**Computed values of work function and density of states near the Fermi level: films with (010) faces**

For each of 10 films with (010) faces, the table gives work function and density of states near the Fermi level. The values come from calculations with PBEsol, carried out in Quantum ESPRESSO 7.5.

| crystal | crystal structure | film | work function (eV) | DOS within 0.2 eV of the Fermi level (states/eV per atom) |
|---|---|---|---|---|
| PtIr(010) | Pmmn | 5.8 Å | 5.66 | 1.53 |
| HfTiC(010) | Cmmm | 3.8 Å | 3.82 | 1.10 |
| TiNbMo2(010) | Imm2 | 8.8 Å | 4.52 | 1.09 |
| Ta2W2Mo(010) | Cm | 9.0 Å | 4.77 | 0.76 |
| TiTaAl4(010) | Amm2 | 5.8 Å | 4.37 | 0.62 |
| PdPtGe2(010) | Pmc2_1 | 18.4 Å | 4.79 | 0.44 |
| Ni2Pd2Si3Ge(010) | – | 11 Å, Ge at the surface | 4.67 | 0.43 |
| Li3ZnGa2(010) | – | 9 Å, Zn at the surface | 4.24 | 0.43 |
| NiCu5(010) | Cmmm | 21.2 Å | 4.79 | 0.40 |
| TaWN2(010) | Cm | 7.6 Å | 3.99 | 0.36 |

Between work function and density of states near the Fermi level there is no evident correlation here. TaWN2(010) has the lowest density of states near the Fermi level in the table, at 0.36 states/eV per atom. The highest density of states near the Fermi level, 1.53 states/eV per atom, is found for PtIr(010).